### Calculated formation energy, density and mean nearest-neighbour distance of crystals of space group R3m that contain antimony

Here we compare 9 crystals of space group R3m that contain antimony in terms of their formation energy, density and mean nearest-neighbour distance. The values were computed with r2SCAN, using VASP.

```
crystal       formation energy (eV/atom)  density (g/cm³)  mean nearest-neighbour distance (Å)
MgZrNi2Sb2                       -0.6831            7.050                                 2.60
Ga4SbAs3                         -0.3710            5.352                                 2.47
In5SbP2N2                         0.0034            5.682                                 2.36
Ga5SbP2N2                        -0.1414            5.151                                 2.16
B5SbP2N2                          0.1391            4.194                                 1.78
Al2In3Sb2As3                     -0.3352            4.993                                 2.61
Al5SbP2N2                        -0.5283            3.332                                 2.12
Ga7Sb2As5                        -0.3605            5.362                                 2.48
SrSbH                            -0.6771            4.363                                 2.14
```

As a rule, crystals with a larger mean nearest-neighbour distance also tend to have a higher density, though the tendency is not strict. The tendency breaks down for Al2In3Sb2As3 and In5SbP2N2: Al2In3Sb2As3 has the larger mean nearest-neighbour distance of the two (2.61 Å against 2.36 Å), yet its density (4.993 g/cm³) is lower than that of In5SbP2N2 (5.682 g/cm³). Of the crystals in the table, MgZrNi2Sb2 has the highest density, at 7.050 g/cm³, and Al5SbP2N2 the lowest, at 3.332 g/cm³. Although MgZrNi2Sb2 and Al2In3Sb2As3 share nearly the same mean nearest-neighbour distance (2.60 Å versus 2.61 Å), they differ clearly in density, at 7.050 g/cm³ and 4.993 g/cm³. No simple group trend appears in B5SbP2N2 4.194 g/cm³, Al5SbP2N2 3.332 g/cm³, Ga5SbP2N2 5.151 g/cm³, In5SbP2N2 5.682 g/cm³: as one element moves down its group, the density does not change monotonically.